### Computed values of mean nearest-neighbour distance and surface energy for films with (11-20) faces

Listed below are 14 films with (11-20) faces with their mean nearest-neighbour distance and surface energy, as computed with SevenNet-l3i5+D3(BJ) in SevenNet 0.13.0.

| crystal | crystal structure | film | mean nearest-neighbour distance (Å) | surface energy (J/m²) |
|---|---|---|---|---|
| In2AsP(11-20) | R3m | 4.3 Å | 2.55 | 0.6 |
| GdY2N3(11-20) | P-3m1 | 3.4 Å | 2.17 | 1.6 |
| BaAgBi(11-20) | P6_3/mmc | 7.4 Å | 3.04 | 0.7 |
| WN2(11-20) | P-6m2 | 4.3 Å | 1.56 | 2.6 |
| ScAlO3(11-20) | R3m | 6.4 Å | 1.88 | 1.7 |
| CdS(11-20) | wurtzite | 10.5 Å | 2.51 | 0.5 |
| MgZnO2(11-20) | R-3m | 4.6 Å | 2.03 | 2.2 |
| Ba2PCl(11-20) | R-3m | 6.9 Å | 3.09 | 0.7 |
| AlInCdO4(11-20) | R3m | 6.7 Å | 1.97 | 1.1 |
| Zn3CdO4(11-20) | P3m1 | 6.7 Å | 1.96 | 1.0 |
| ZnCd2Te3(11-20) | P3m1 | 4.6 Å | 2.69 | 0.3 |
| ZnSiN2(11-20) | R3m | 4.5 Å | 1.75 | 1.7 |
| GaP(11-20) | wurtzite | 7.6 Å | 2.33 | 0.9 |
| ScInCdO4(11-20) | R3m | 5.1 Å | 2.06 | 1.2 |

The mean nearest-neighbour distance ranges from 1.56 Å for WN2(11-20) to 3.09 Å for Ba2PCl(11-20). In general, the surface energy is lower where the mean nearest-neighbour distance is larger. Contrary to this tendency, the surface energy of GdY2N3(11-20) (1.6 J/m²) is higher than that of Zn3CdO4(11-20) (1.0 J/m²), even though the mean nearest-neighbour distance of GdY2N3(11-20) (2.17 Å) is larger than that of Zn3CdO4(11-20) (1.96 Å). MgZnO2(11-20) and ScInCdO4(11-20) differ little in mean nearest-neighbour distance, 2.03 Å compared with 2.06 Å, but considerably in surface energy, 2.2 J/m² compared with 1.2 J/m².